The table below lists substitution energy, distance to the site's neighbours and change in volume per atom for 9 point defects in crystals that contain iron. These are calculated values, obtained with SevenNet-0 using SevenNet.

| crystal | crystal structure | defect | substitution energy (eV) | mean distance to neighbours (Å) | change in volume (%) |
|---|---|---|---|---|---|
| ScFe2 | cubic Laves | Y-doped, cell of 24 atoms | 0.85 | 2.981 | 1.991 |
| LaFeSi | P4/nmm | Zn-doped, cell of 24 atoms | 0.64 | 2.491 | 0.488 |
| FeNi3 | Cu3Au type | Mn-doped, cell of 32 atoms | 0.53 | 2.503 | 0.114 |
| Fe2B | I4/mcm | Ru-doped, cell of 24 atoms | 0.50 | 2.531 | 1.020 |
| FeCo | CsCl type | Pt-doped, cell of 32 atoms | 0.46 | 2.568 | 0.959 |
| FeSb3 | Im-3 | Cu-doped, cell of 32 atoms | 0.45 | 2.652 | 1.008 |
| Fe2CoGe | F-43m | Ni-doped, cell of 32 atoms | 0.01 | 2.482 | 0.187 |
| MnAl2FeRh4 | P4/mmm | Mg-doped, cell of 32 atoms | -1.25 | 2.663 | 0.424 |
| FeCu2GeS4 | I-42m | Al-doped, cell of 32 atoms | -1.84 | 2.277 | -0.354 |

The largest distance to the site's neighbours in the table belongs to Y-doped ScFe2 (2.981 Å), and the smallest to Al-doped FeCu2GeS4 (2.277 Å). In most cases, a crystal whose change in volume per atom is larger also has a distance to the site's neighbours that is larger. Ru-doped Fe2B goes against this. Its change in volume per atom is larger than that of Mg-doped MnAl2FeRh4 (1.020 % against 0.424 %), yet its distance to the site's neighbours is smaller (2.531 Å against 2.663 Å).

The energies given are for neutral defects, taking the pure elements as the source and sink of atoms.